Crystals that contain oxygen: minimum direct gaps

For 13 crystals that contain oxygen, the minimum direct gaps given here were computed with LDA, using ABINIT. All structures were first relaxed with PBE, and the properties were then calculated on those geometries. No calculation lies behind the mean atomic mass, which is determined by the composition given in the formula.

```
crystal            minimum direct gap (eV)  mean atomic mass (u)
SiO2 (Ima2)                          5.811                 20.03
WO3 (P6/mmm)                         1.286                 57.96
ZrGeO4 (P-4m2)                       0.870                 37.98
HfSnO4 (P2_1/m)                      2.487                 60.20
SnO2 (rutile)                        0.598                 50.24
SiO2 (fluorite)                      1.844                 20.03
CaTi2PbO6 (Amm2)                     2.490                 43.90
TiSiO4 (Fmmm)                        3.372                 23.32
ScAgO2 (P6_3/mmc)                    2.522                 46.21
SrZrTiPbO6 (Pmm2)                    2.710                 52.99
HfSnO4 (F-43m)                       3.588                 60.20
ZrSnPb2O6 (R3m)                      2.879                 72.03
HfTiO4 (P2_1/m)                      3.391                 48.39
```

No consistent pattern links the mean atomic mass to the minimum direct gap among these crystals. Taking only the 3 crystals that contain silicon, the minimum direct gap averages 3.676 eV, whereas the others average 2.282 eV. Although TiSiO4 and HfTiO4 are almost equal in minimum direct gap (3.372 eV and 3.391 eV), they differ markedly in mean atomic mass (23.32 u and 48.39 u).